**Calculated values: defect formation energy and density of states near the Fermi level of point defects in crystals that contain nitrogen**

The table lists defect formation energy and density of states near the Fermi level for 15 point defects in crystals that contain nitrogen. All values were calculated with PBEsol in Quantum ESPRESSO.

<table>
<tr><th>crystal</th><th>crystal structure</th><th>defect</th><th>defect formation energy (eV)</th><th>DOS within 0.4 eV of the Fermi level (states/eV per atom)</th></tr>
<tr><td>ZrHfCN</td><td>P4/mmm</td><td>C vacancy, cell of 31 atoms</td><td>1.48</td><td>0.249</td></tr>
<tr><td>TaMo3N4</td><td>P-6m2</td><td>Mo vacancy (site 1 of 2), cell of 31 atoms</td><td>1.89</td><td>0.331</td></tr>
<tr><td>ZrNbN2</td><td>P-6m2</td><td>Zr-on-Nb antisite, cell of 36 atoms</td><td>-1.11</td><td>0.366</td></tr>
<tr><td>HfTaCN</td><td>R3m</td><td>Hf-on-Ta antisite, cell of 28 atoms</td><td>-1.12</td><td>0.272</td></tr>
<tr><td>AlGaAsN</td><td>R3m</td><td>Ga vacancy, cell of 27 atoms</td><td>1.13</td><td>0.175</td></tr>
<tr><td>Al3InAsN3</td><td>P3m1</td><td>As-on-Al antisite (next to 1 N), +3% biaxial strain in the (0001) plane, cell of 32 atoms</td><td>0.48</td><td>0.080</td></tr>
<tr><td>NbMoCN</td><td>P3m1</td><td>C vacancy, cell of 35 atoms</td><td>1.00</td><td>0.377</td></tr>
<tr><td>TaWN2</td><td>P-6m2</td><td>W-on-Ta antisite, −1.2% biaxial strain in the (0001) plane, cell of 36 atoms</td><td>1.92</td><td>0.397</td></tr>
<tr><td>ScZr2InN4</td><td>R3m</td><td>In-on-Zr antisite (site 1 of 2), cell of 32 atoms</td><td>5.54</td><td>0.179</td></tr>
<tr><td>TiTaNbN3</td><td>P-6</td><td>Ta vacancy, cell of 35 atoms</td><td>6.01</td><td>0.316</td></tr>
<tr><td>TaNb2N3</td><td>P-6m2</td><td>Ta-on-Nb antisite, cell of 24 atoms</td><td>0.00</td><td>0.104</td></tr>
<tr><td>ZrHfTiN3</td><td>P3m1</td><td>Zr vacancy, cell of 23 atoms</td><td>3.15</td><td>0.311</td></tr>
<tr><td>ZrHfN2</td><td>P-6m2</td><td>N vacancy, cell of 35 atoms</td><td>3.66</td><td>0.277</td></tr>
<tr><td>Hf2CN</td><td>R-3m</td><td>N interstitial, cell of 29 atoms</td><td>2.59</td><td>0.208</td></tr>
<tr><td>ZrHfTi2N4</td><td>Pmm2</td><td>Zr vacancy, cell of 31 atoms</td><td>3.99</td><td>0.308</td></tr>
</table>

In this table, the density of states near the Fermi level does not clearly track the defect formation energy. The Hf-on-Ta antisite in HfTaCN and the N vacancy in ZrHfN2 nearly match in density of states near the Fermi level, at 0.272 states/eV per atom and 0.277 states/eV per atom. They differ clearly in defect formation energy, at -1.12 eV and 3.66 eV.

The defects are neutral. Their energies are for atoms exchanged with the pure elements.